Defect formation energy, density of states near the Fermi level and outward shift of the neighbours in a set of titanium vacancies in crystals that contain aluminium

For 10 titanium vacancies in crystals that contain aluminium, I computed the defect formation energy, density of states near the Fermi level and outward shift of the neighbours with the unnamed code at the r2SCAN level, and the results are collected in the following table.

```
crystal,crystal structure,defect,defect formation energy (eV),DOS within 0.4 eV of the Fermi level (states/eV per atom),mean outward shift of neighbours (Å)
TiAlPt2,P4/mmm,"Ti vacancy, −1% biaxial strain in the (001) plane, cell of 47 atoms",1.709,0.569,-0.038
TiAl2,Cmmm,"Ti vacancy, cell of 35 atoms",2.294,0.468,-0.031
Ti4Al5Ag,P4/mmm,"Ti vacancy (site 2 of 2), cell of 39 atoms",1.897,0.625,-0.030
TiAl5Co,P4/mmm,"Ti vacancy, cell of 27 atoms",1.678,0.363,-0.024
TiTaAl2,C2/m,"Ti vacancy (next to 8 Al, 2 Ta and 2 Ti), cell of 35 atoms",2.370,0.584,-0.015
Ti2NbAl9,C2/m,"Ti vacancy, cell of 35 atoms",2.647,0.337,-0.010
Ti3Al2W3C4,P-3m1,"Ti vacancy (6-fold site), cell of 47 atoms",5.854,0.360,0.028
TiAlNi2,Heusler,"Ti vacancy, cell of 31 atoms",2.893,0.733,0.038
Ti4Al2WC3,R3m,"Ti vacancy (site 3 of 4), cell of 39 atoms",5.784,0.453,0.080
Ti2AlC,P6_3/mmc,"Ti vacancy, cell of 31 atoms",5.830,0.504,0.089
```

As a tendency, the outward shift of the neighbours and the defect formation energy rise together: the crystals whose outward shift of the neighbours is larger are mostly those whose defect formation energy is higher. Compared with the Ti vacancy in TiAl2, the Ti vacancy in TiAl5Co has a larger outward shift of the neighbours, -0.024 Å against -0.031 Å. Its defect formation energy, however, is lower: 1.678 eV for the Ti vacancy in TiAl5Co and 2.294 eV for the Ti vacancy in TiAl2. At 0.089 Å, the outward shift of the neighbours of the Ti vacancy in Ti2AlC is the largest in the set. The smallest outward shift of the neighbours belongs to the Ti vacancy in TiAlPt2, with -0.038 Å. Taking the 3 crystals that contain carbon as a group, I obtain a mean outward shift of the neighbours of 0.066 Å, against -0.016 Å for all other entries.